For 13 crystals that contain selenium we collect here the band gaps, obtained from calculations with HSE06 in VASP. The crystal structures had been relaxed beforehand with PBEsol. Only the mean atomic mass is not a calculated quantity here. It is determined by the chemical formula.

| crystal | structure | band gap (eV) | mean atomic mass (u) |
|---|---|---|---|
| Cd3TeSe2 | P-3m1 | 0.000 | 104 |
| VPbSe3 | cubic perovskite | 0.000 | 99 |
| Hg3Te2Se | P3m1 | 0.000 | 156 |
| Hg3TeSeS | P3m1 | 0.000 | 140 |
| Au2HgSnSe3S | Cm | 0.236 | 123 |
| Ge5Te2Se2S | Cm | 0.540 | 81 |
| Pb5Se4S | I4/mmm | 0.670 | 138 |
| InAgSe2 | P-4m2 | 0.710 | 95 |
| Pb6SeS5 | P-3m1 | 0.733 | 124 |
| Ga4Ag2As2SeS3 | C2 | 1.080 | 68 |
| In2Se3 | Imm2 | 1.131 | 93 |
| Zn2Cd2Te2SeS | Amm2 | 1.472 | 90 |
| Zn3SeS2 | P3m1 | 2.777 | 57 |

If we separate out the 3 crystals that contain mercury, their mean band gap comes to 0.079 eV, while the rest average 0.911 eV. On the whole, the mean atomic mass is lower in crystals whose band gap is larger, although not in every case. Compare Pb5Se4S with VPbSe3. Although Pb5Se4S has the larger band gap (0.670 eV versus 0.000 eV), its mean atomic mass of 138 u is higher than that of VPbSe3, which is 99 u. A further exception involves Pb6SeS5 and Ge5Te2Se2S: Pb6SeS5 has the larger band gap (0.733 eV against 0.540 eV), yet its mean atomic mass is higher than that of Ge5Te2Se2S (124 u against 81 u).